We ran PBEsol calculations in VASP on 9 boron-doped crystals that contain oxygen, and the table shows the resulting maximum gap near the Fermi level and substitution energy.

```json
[
  {"crystal": "ScZnInO4", "crystal structure": "R3m", "defect": "B-doped, cell of 28 atoms", "max. gap near the Fermi level (eV)": 1.770, "substitution energy (eV)": -0.30},
  {"crystal": "Hf2GeO6", "crystal structure": "C222", "defect": "B-doped, cell of 36 atoms", "max. gap near the Fermi level (eV)": 3.832, "substitution energy (eV)": 0.54},
  {"crystal": "Sc2Ge2O7", "crystal structure": "C2/m", "defect": "B-doped, cell of 33 atoms", "max. gap near the Fermi level (eV)": 3.639, "substitution energy (eV)": 0.85},
  {"crystal": "HfSi2SnO8", "crystal structure": "I-4m2", "defect": "B-doped, cell of 36 atoms", "max. gap near the Fermi level (eV)": 2.541, "substitution energy (eV)": 3.80},
  {"crystal": "ZnSi2SnO7", "crystal structure": "C2", "defect": "B-doped, cell of 33 atoms", "max. gap near the Fermi level (eV)": 2.686, "substitution energy (eV)": 3.82},
  {"crystal": "TiSiO4", "crystal structure": "C2", "defect": "B-doped, cell of 36 atoms", "max. gap near the Fermi level (eV)": 3.603, "substitution energy (eV)": 3.96},
  {"crystal": "SiO2", "crystal structure": "C222_1", "defect": "B-doped, cell of 36 atoms", "max. gap near the Fermi level (eV)": 5.312, "substitution energy (eV)": 4.09},
  {"crystal": "HfSiO4", "crystal structure": "P2_1", "defect": "B-doped, cell of 24 atoms", "max. gap near the Fermi level (eV)": 4.118, "substitution energy (eV)": 4.28},
  {"crystal": "SnSiO4", "crystal structure": "Cmmm", "defect": "B-doped, cell of 24 atoms", "max. gap near the Fermi level (eV)": 1.702, "substitution energy (eV)": 4.43}
]
```

B-doped SiO2 shows the largest maximum gap near the Fermi level in this set, 5.312 eV, and B-doped SnSiO4 the smallest, 1.702 eV. We could not find any clear connection between the maximum gap near the Fermi level and the substitution energy in these crystals. Splitting the table helps here: the 3 crystals that contain tin reach a mean maximum gap near the Fermi level of 2.310 eV, and the remaining ones 3.712 eV. A similar maximum gap near the Fermi level does not guarantee a similar substitution energy, as B-doped Sc2Ge2O7 and B-doped TiSiO4 show. Their maximum gap near the Fermi level values are 3.639 eV and 3.603 eV, but their substitution energy values are 0.85 eV and 3.96 eV. These energies describe neutral defects, where atoms are exchanged with the pure elements.